The table lists the substitution energy and gap between filled and empty levels of 11 nitrogen-doped crystals that contain oxygen, calculated with PBEsol in GPAW.

```
crystal,crystal structure,defect,substitution energy (eV),gap between filled and empty levels (eV)
Ca3PbO,Pm-3m,"N-doped, cell of 35 atoms",3.571,0.000
ScAlCu2O4,P-3m1,"N-doped, cell of 32 atoms",4.649,0.000
SnO2,P4_2/mnm,"N-doped, −0.8% biaxial strain in the (001) plane, cell of 24 atoms",4.630,0.817
YIO,–,"N-doped, sheet, cell of 24 atoms",5.539,0.000
La2TaNbO8,C2,"N-doped, cell of 24 atoms",5.202,0.496
ZrO2,P4_2/mnm,"N-doped, cell of 24 atoms",5.487,0.569
YNbSi2O8,I-4,"N-doped, cell of 24 atoms",4.689,0.860
ZrTi3O8,Cm,"N-doped, cell of 36 atoms",4.978,0.762
ZnO,P4_2/mnm,"N-doped, cell of 32 atoms",4.453,0.000
TiO2,P4_2/mnm,"N-doped, −1.2% biaxial strain in the (001) plane, cell of 24 atoms",5.034,0.334
GeO2,P4_2/mnm,"N-doped, cell of 24 atoms",4.320,0.581
```

With substitution energies of 4.649 eV and 4.630 eV, N-doped ScAlCu2O4 and N-doped SnO2 are almost equal in substitution energy. Their gaps between filled and empty levels, 0.000 eV and 0.817 eV, are not. Knowing the substitution energy of a crystal in this table does not allow a useful estimate of its gap between filled and empty levels.